# Computed volume per atom and density in a set of crystals that contain zirconium

For 8 crystals that contain zirconium, the volume per atom and density were calculated with r2SCAN+D3(BJ)-ATM, using the unnamed plane-wave code. The results are given in the following table. Unlike the other columns, the mean atomic mass was not calculated but derived from the formula.

\begin{tabular}{lrrrr}
\hline
crystal & structure & mean atomic mass (u) & volume per atom (Å³) & density (g/cm³) \\
\hline
ZrTiN2 & R-3m & 41.78 & 10.711 & 6.477 \\
ZrVS4 & P-3m1 & 45.07 & 20.236 & 3.698 \\
ZrTiN2 & P4/mmm & 41.78 & 10.848 & 6.395 \\
BaZrO3 & cubic perovskite & 55.31 & 14.782 & 6.213 \\
ZrTiN2 & Cm & 41.78 & 10.755 & 6.450 \\
ZrTiN2 & C2 & 41.78 & 10.786 & 6.432 \\
Ba2ZrTiO6 & Fm-3m & 50.97 & 13.650 & 6.201 \\
ZrSnTe4 & P2/m & 120.06 & 32.630 & 6.110 \\
\hline
\end{tabular}

The data indicate that a lower density is usually found alongside a larger volume per atom. One departure from this concerns BaZrO3 and Ba2ZrTiO6. Although the volume per atom of BaZrO3 is larger, at 14.782 Å³ against 13.650 Å³, its density is higher, at 6.213 g/cm³ against 6.201 g/cm³. The density follows from the mean atomic mass and the volume per atom: the first divided by the second, in u per Å³, and multiplied by 1.6605 to convert to g/cm³. The largest volume per atom in the table is that of ZrSnTe4, at 32.630 Å³, and the smallest is that of ZrTiN2 (R-3m), at 10.711 Å³.